For 10 crystals that contain potassium, we report the minimum optical phonon frequency, maximum zone-centre phonon frequency without LO shift, band gap and volume per atom as obtained from calculations with PBE, run in VASP.

```
crystal    structure  min. optical phonon at Γ (cm⁻¹)  max. phonon at Γ, no LO shift (cm⁻¹)  band gap (eV)  volume per atom (Å³)
KClO4          F-43m                           -85.47                                1015.7          5.138                 18.52
K3Cr2CuO8      P-3m1                            45.76                                 947.8          1.173                 15.30
KZr2BiO6      P4/mmm                          -159.19                                 742.5          2.012                 14.37
KNbO3            R3m                           173.75                                 586.0          2.455                 13.41
K5LiSe3        P-62m                            28.47                                 377.6          1.386                 36.48
KYTeS            R3m                            90.94                                 229.8          1.300                 30.77
K2Ca2BiAs       P4mm                            40.01                                 198.1          0.942                 37.78
K2Sn2SbAs       P3m1                            30.54                                 191.3          0.255                 35.33
K2BrCl          R-3m                            77.60                                 141.2          4.460                 35.04
KTlBr2         P-3m1                            30.02                                 117.4          3.240                 38.44
```

Across the table, crystals with a larger volume per atom tend to have a lower maximum zone-centre phonon frequency without LO shift, although the trend is not strict. One departure from this trend is KClO4: its volume per atom of 18.52 Å³ is larger than that of KNbO3 (13.41 Å³), yet its maximum zone-centre phonon frequency without LO shift, 1015.7 cm⁻¹, is higher than the 586.0 cm⁻¹ of KNbO3.

For the 4 crystals that contain oxygen, the mean volume per atom comes to 15.40 Å³, against 35.64 Å³ for the other entries. The volume per atom ranges from 13.41 Å³ for KNbO3 up to 38.44 Å³ for KTlBr2. Band gaps calculated with PBE are usually smaller than measured ones. The phonon frequencies are tabulated with imaginary values written as negative numbers, and a structure with such a value is not stable in this form.